Calculated densities of states near the Fermi level of crystals of space group Pmn2_1

Here the calculated densities of states near the Fermi level are shown for 13 crystals of space group Pmn2_1. The values come from r2SCAN+rVV10 calculations carried out in VASP. Before these calculations, the structures had been relaxed with a different method, r2SCAN. The mean atomic mass follows from the formula of each crystal, so it is known before any calculation is run.

\begin{tabular}{lrr}
\hline
crystal & DOS within 0.2 eV of the Fermi level (states/eV per atom) & mean atomic mass (u) \\
\hline
TiMoSi2 & 0.438 & 50.0 \\
TiCoSiGe & 0.514 & 51.9 \\
NiIrSi2 & 0.156 & 76.8 \\
CoIrSi2 & 0.352 & 76.8 \\
CoPtSiGe & 0.180 & 88.7 \\
PdIrSi2 & 0.160 & 88.7 \\
PdPtSi2 & 0.252 & 89.4 \\
HfNiGe2 & 0.385 & 95.6 \\
NiPtGe2 & 0.318 & 99.8 \\
HfPtSi2 & 0.256 & 107.4 \\
PtIrSi2 & 0.122 & 110.9 \\
GaNiIrBi & 0.486 & 132.4 \\
Pt2SiSn & 0.266 & 134.2 \\
\hline
\end{tabular}

At 0.514 states/eV per atom, the density of states near the Fermi level of TiCoSiGe is the highest in this set, while PtIrSi2 has the lowest density of states near the Fermi level, 0.122 states/eV per atom. The values in the table do not show any clear tendency linking the mean atomic mass with the density of states near the Fermi level. The series NiIrSi2 0.156 states/eV per atom, PdIrSi2 0.160 states/eV per atom, PtIrSi2 0.122 states/eV per atom differs only in one element, taken further down the same group each time. Along it, the density of states near the Fermi level does not change in one direction throughout. A similar mean atomic mass does not mean a similar density of states near the Fermi level here. The mean atomic mass is 132.4 u for GaNiIrBi and 134.2 u for Pt2SiSn, while the density of states near the Fermi level is 0.486 states/eV per atom and 0.266 states/eV per atom. Calculations of this kind do not show whether all of these crystals can be made, and some of them exist only on paper.